## Maximum zone-centre phonon frequency without LO shift and minimum optical phonon frequency for a set of crystals of space group R-3m

Using PBE+D3(BJ) in CP2K 2026.2, we obtained the maximum zone-centre phonon frequency without LO shift and minimum optical phonon frequency of 11 crystals of space group R-3m. The table shows them. The mean atomic mass comes from the chemical formula, not from the calculations.

| crystal | max. phonon at Γ, no LO shift (cm⁻¹) | mean atomic mass (u) | min. optical phonon at Γ (cm⁻¹) |
|---|---|---|---|
| LiAlO2 | 735.37 | 16.5 | 276.3 |
| LiGaO2 | 563.44 | 27.2 | 218.7 |
| LiSbO2 | 417.01 | 40.2 | -160.4 |
| BaCaO2 | 533.30 | 52.4 | -179.7 |
| LiBiO2 | 411.93 | 62.0 | -133.0 |
| Sb2S3 | 292.20 | 67.9 | 62.0 |
| AgBiS2 | 251.05 | 95.2 | 73.4 |
| Sb2Te2Se | 182.88 | 115.5 | 51.9 |
| Ca2Hg3Si | 234.25 | 118.3 | -28.9 |
| Sb | 142.69 | 121.8 | 96.2 |
| Sb2Te3 | 167.22 | 125.3 | 53.2 |

The mean atomic mass largely runs against the maximum zone-centre phonon frequency without LO shift. Crystals with a higher maximum zone-centre phonon frequency without LO shift mostly show a lower mean atomic mass. An exception is BaCaO2. Its maximum zone-centre phonon frequency without LO shift of 533.30 cm⁻¹ is higher than the 417.01 cm⁻¹ of LiSbO2. Its mean atomic mass of 52.4 u is higher than the 40.2 u of LiSbO2. LiAlO2 has the highest maximum zone-centre phonon frequency without LO shift, 735.37 cm⁻¹. Sb has the lowest maximum zone-centre phonon frequency without LO shift, 142.69 cm⁻¹. The 5 crystals that contain oxygen have a mean maximum zone-centre phonon frequency without LO shift of 532.21 cm⁻¹. The others have a mean of 211.72 cm⁻¹. The table lists phonon frequencies. A negative value stands for an imaginary frequency. Such a mode shows that the structure is unstable in this form.